# Crystals that contain magnesium: elastic constant C44, formation energy and elastic constant C13

MACE calculations with MACE-MPA-0 gave the elastic constant C44, formation energy and elastic constant C13 of the 10 crystals that contain magnesium in the table.

| crystal | C44 (GPa) | formation energy (eV/atom) | C13 (GPa) |
|---|---|---|---|
| CaMg4Mn (P-6m2) | 6.1 | 0.20 | 16.2 |
| Lu4MgZnPd2 (R-3m) | 23.8 | -0.55 | 56.0 |
| CsMg4As2P (P4/mmm) | 7.3 | -0.63 | 5.4 |
| MgZn5S6 (R3) | 25.2 | -0.91 | 39.5 |
| Mg5Te4S (R3m) | 10.8 | -0.97 | 26.8 |
| MgCuO2 (P-4m2) | 38.2 | -1.63 | 91.5 |
| MgZn4CdO6 (R3) | 30.4 | -1.69 | 84.5 |
| Mg3Zn3Cd2O8 (P3m1) | 27.9 | -1.88 | 76.2 |
| Mg2ZnCuO4 (P4mm) | 85.9 | -1.90 | 137.9 |
| MgZnO2 (R3m) | 38.8 | -2.16 | 73.9 |

No crystal in the table exceeds CaMg4Mn in formation energy (0.20 eV/atom), and none falls below MgZnO2 (-2.16 eV/atom). Sorting by elastic constant C44 roughly reverses the order by formation energy, with lower formation energies mostly among crystals of higher elastic constant C44. Not every pair fits. Although the elastic constant C44 of MgCuO2 is higher than that of Mg3Zn3Cd2O8 (38.2 GPa, 27.9 GPa), its formation energy, -1.63 eV/atom, is higher than the -1.88 eV/atom of Mg3Zn3Cd2O8. The 5 crystals that contain oxygen have a mean formation energy of -1.85 eV/atom, the others one of -0.57 eV/atom.